## Crystals of three elements: effective electron mass and band gap

Listed below are 11 crystals of three elements together with their effective electron mass and band gap. All values were calculated with PBE using CP2K. Prior to these calculations, the structures were relaxed with PBEsol.

| crystal | structure | electron mass (mₑ) | band gap (eV) |
|---|---|---|---|
| ZnSnO3 | R-3 | 0.186 | 1.5 |
| SnSiO4 | C2/m | 0.282 | 2.1 |
| SrBi2O6 | P-31m | 0.372 | 1.4 |
| Al3BN4 | Pm | 0.390 | 4.3 |
| LaSbO4 | Cmc2_1 | 0.513 | 2.1 |
| RbK5F6 | C2/m | 0.538 | 6.2 |
| ScAl3O6 | Pm | 0.545 | 3.4 |
| KYF4 | R-3m | 0.556 | 7.4 |
| Hf3GeO8 | Amm2 | 0.625 | 2.5 |
| NaBF4 | Cmcm | 0.639 | 8.0 |
| Li2CO3 | P2_1/m | 1.647 | 5.0 |

A tendency can be seen for the band gap to be larger in crystals whose effective electron mass is larger. This does not hold for every pair. Hf3GeO8 has a larger effective electron mass than RbK5F6 (0.625 mₑ against 0.538 mₑ), but a smaller band gap (2.5 eV against 6.2 eV).

It is known that PBE tends to give band gaps smaller than the measured values.